### Computed bulk modulus, volume per atom, elastic constant C11 and elastic constant C13 for crystals of space group R3m

Here we look at 9 crystals of space group R3m. For each one, PET-OMAD-S calculations in UPET 0.3.1 gave the bulk modulus, volume per atom, elastic constant C11 and elastic constant C13 shown in the table.

```
crystal     bulk modulus (GPa)  volume per atom (Å³)  C11 (GPa)  C13 (GPa)
K4ZnSbAs                 13.85                 38.46         24       6.73
SiPb9                    31.01                 38.98         45      22.18
Al5SbAs4                 62.00                 24.06        110      33.55
ZnGeN2                  158.10                 11.50        282      82.06
HfTaC                   167.47                 14.80        292      98.26
Hf3CN                   176.60                 14.08        347     100.20
ZrHf3Mo8                181.45                 17.61        245     148.47
NbVBC                   257.87                 10.35        466     167.47
Zr2Nb2RuN5              258.07                 10.74        450     199.50
```

In most cases a crystal with a larger volume per atom than another has a lower elastic constant C11. An exception is SiPb9: its volume per atom is larger than that of K4ZnSbAs (38.98 Å³ against 38.46 Å³), yet its elastic constant C11 is higher (45 GPa against 24 GPa).